For each of 10 point defects in crystals that contain oxygen, the table gives distance to the site's neighbours, substitution energy and change in volume per atom. Values are results of PBEsol calculations carried out with the unnamed plane-wave code.

```
crystal	crystal structure	defect	mean distance to neighbours (Å)	substitution energy (eV)	change in volume (%)
YCuO2	R-3m	S-doped, cell of 52 atoms	2.01	2.9	1.50
SrMoO4	I4_1/a	Ta-doped, cell of 24 atoms	1.86	0.2	0.03
SrBi2O6	P-31m	Ti-doped, cell of 27 atoms	1.97	-4.6	-2.44
ZrHfO4	Pmmn	Y-doped, cell of 48 atoms	2.21	2.4	0.89
BaSrTi2O6	R3m	As-doped, cell of 30 atoms	2.43	7.6	6.08
ZrO2	P2_1/c	Rh-doped, cell of 24 atoms	2.15	9.6	-0.70
VO2	P4_2/mnm	Mo-doped, cell of 24 atoms	1.95	1.5	2.04
Zn5CdO6	P3m1	Fe-doped, cell of 48 atoms	1.92	1.2	0.35
Ca3InO	Pm-3m	Hf-doped, cell of 35 atoms	2.11	0.7	-1.33
PbO2	Pa-3	Ge-doped, cell of 48 atoms	1.94	-1.8	-2.53
```

In general, the change in volume per atom is larger where the substitution energy is higher. The relation is a tendency, not a rule. The tendency does not hold for Rh-doped ZrO2 compared with Mo-doped VO2. With a higher substitution energy (9.6 eV, against 1.5 eV for Mo-doped VO2), Rh-doped ZrO2 has a smaller change in volume per atom, -0.70 % against 2.04 %. As-doped BaSrTi2O6 has the largest change in volume per atom in this set (6.08 %). The smallest value is that of Ge-doped PbO2 (-2.53 %). Only neutral defects are considered. Atoms are exchanged with the pure elements.